Point defects in crystals that contain aluminium: calculated maximum shift of a host atom, outward shift of the neighbours and gap between filled and empty levels

For each of 10 point defects in crystals that contain aluminium, the workflow calculated the maximum shift of a host atom, outward shift of the neighbours and gap between filled and empty levels with PBEsol, using VASP. The results are collected in the following table.

| crystal | crystal structure | defect | max. shift of a host atom (Å) | mean outward shift of neighbours (Å) | gap between filled and empty levels (eV) |
|---|---|---|---|---|---|
| Al5GaN6 | P31m | Ga-on-Al antisite (site 1 of 2), cell of 36 atoms | 0.054 | 0.05 | 3.61 |
| Al3InN4 | Pm-3m | Al-on-In antisite, cell of 32 atoms | 0.115 | -0.12 | 2.11 |
| YScAl2N4 | P2/m | Al-on-Y antisite, cell of 32 atoms | 0.161 | -0.15 | 0.90 |
| Al2SbAs | C222 | Sb-on-As antisite (site 2 of 2), cell of 24 atoms | 0.141 | 0.14 | 0.90 |
| AlCuO2 | R-3m | Cu-on-Al antisite, +0.8% biaxial strain in the (0001) plane, cell of 28 atoms | 0.098 | 0.10 | 0.17 |
| GaAlP2 | P-4m2 | P-on-Al antisite, cell of 32 atoms | 0.035 | 0.04 | 0.09 |
| InAlN2 | I-42d | In vacancy, cell of 31 atoms | 0.348 | 0.34 | 0.00 |
| GaAlSb2 | Pm | Sb-on-Ga antisite (site 2 of 3), cell of 24 atoms | 0.294 | 0.24 | 0.00 |
| AlGa3In4N8 | P3m1 | N vacancy (site 4 of 8), cell of 47 atoms | 0.190 | -0.06 | 0.00 |
| AlInAsP | P3m1 | As vacancy (next to 3 Al and 1 In), cell of 35 atoms | 0.808 | -0.29 | 0.00 |

The two properties tend to move in opposite directions: where the maximum shift of a host atom is larger, the gap between filled and empty levels is usually smaller. A counterexample appears with the Al-on-In antisite in Al3InN4 and the P-on-Al antisite in GaAlP2: with 0.115 Å against 0.035 Å, the Al-on-In antisite in Al3InN4 has the larger maximum shift of a host atom, and still its gap between filled and empty levels is larger, at 2.11 eV compared with 0.09 eV.